**Density of states near the Fermi level, surface energy, mean nearest-neighbour distance and work function of films that contain titanium**

The table lists density of states near the Fermi level, surface energy, mean nearest-neighbour distance and work function for 11 films that contain titanium, all calculated at the PBEsol level with the unnamed plane-wave code.

| crystal | crystal structure | film | DOS within 0.2 eV of the Fermi level (states/eV per atom) | surface energy (J/m²) | mean nearest-neighbour distance (Å) | work function (eV) |
|---|---|---|---|---|---|---|
| HfTi(010) | Cm | 4.6 Å | 1.6 | 1.975 | 2.77 | 3.43 |
| ZrHfTiN3(11-20) | P3m1 | 4.7 Å | 0.6 | 3.019 | 2.13 | 3.30 |
| Ti3Al2Mo(10-10) | P-3m1 | 11.6 Å | 0.8 | 2.438 | 2.65 | 3.99 |
| TiTaWC3(11-20) | P3m1 | 4.6 Å | 0.6 | 3.544 | 2.09 | 4.27 |
| TiB2(10-11) | P6/mmm | 12.1 Å | 0.2 | 3.498 | 1.92 | 4.61 |
| TiCo3(111) | Cu3Au type | 6.1 Å | 1.1 | 2.653 | 2.47 | 4.91 |
| Ti3Sn(10-10) | P6_3/mmc | 5.1 Å | 1.9 | 1.721 | 2.75 | 4.43 |
| TiW(010) | Cmmm | 9.0 Å | 1.4 | 2.670 | 2.66 | 4.75 |
| TiMo(100) | Cmmm | 6.3 Å | 1.5 | 2.813 | 2.55 | 3.72 |
| TiSiGe(110) | F222 | 6.3 Å | 0.5 | 1.851 | 2.45 | 4.66 |
| TiIrSi2(100) | Pmn2_1 | 7.8 Å | 0.6 | 1.555 | 2.43 | 4.76 |

A higher density of states near the Fermi level tends to come with a larger mean nearest-neighbour distance in this set. ZrHfTiN3(11-20) and TiSiGe(110) go against this: ZrHfTiN3(11-20) has the higher density of states near the Fermi level (0.6 states/eV per atom against 0.5 states/eV per atom), yet its mean nearest-neighbour distance is smaller, 2.13 Å against 2.45 Å. At 2.77 Å, the mean nearest-neighbour distance of HfTi(010) is the largest in the set, while TiB2(10-11) sits at the bottom with 1.92 Å.